### Minimum direct gap, electron affinity and ionisation energy in single layers

The following table gives minimum direct gap, electron affinity and ionisation energy for 9 single layers. Each value is a calculated one. The method is revPBE+D3(BJ), and the program is GPAW. These calculations start from structures relaxed beforehand with PBE+D3(BJ).

| crystal | minimum direct gap (eV) | electron affinity (eV) | ionisation energy (eV) |
|---|---|---|---|
| CaCdH4O4 | 3.5 | 1.08 | 4.5 |
| CuAgI2 | 2.0 | 2.78 | 4.8 |
| Bi2Te3 | 1.4 | 3.95 | 5.1 |
| Ge2AsP | 1.8 | 3.50 | 5.2 |
| MgPb3I8 | 2.9 | 3.12 | 6.0 |
| GaS | 2.8 | 3.46 | 6.0 |
| Mg2SnBr6 | 3.3 | 3.30 | 6.2 |
| Bi2S3 | 1.5 | 5.12 | 6.3 |
| InS | 2.0 | 4.41 | 6.3 |

There is an inverse trend between the electron affinity and the minimum direct gap. Crystals with a larger electron affinity mostly show a smaller minimum direct gap. Mg2SnBr6 and CuAgI2 break the pattern. The electron affinity is 3.30 eV for Mg2SnBr6 and 2.78 eV for CuAgI2. The minimum direct gap is 3.3 eV for Mg2SnBr6 and 2.0 eV for CuAgI2, so that of Mg2SnBr6 is larger. Compare Ge2AsP and GaS. Their electron affinity is almost equal, at 3.50 eV and 3.46 eV. Their minimum direct gap differs, at 1.8 eV and 2.8 eV. The minimum direct gap ranges from 1.4 eV for Bi2Te3 to 3.5 eV for CaCdH4O4.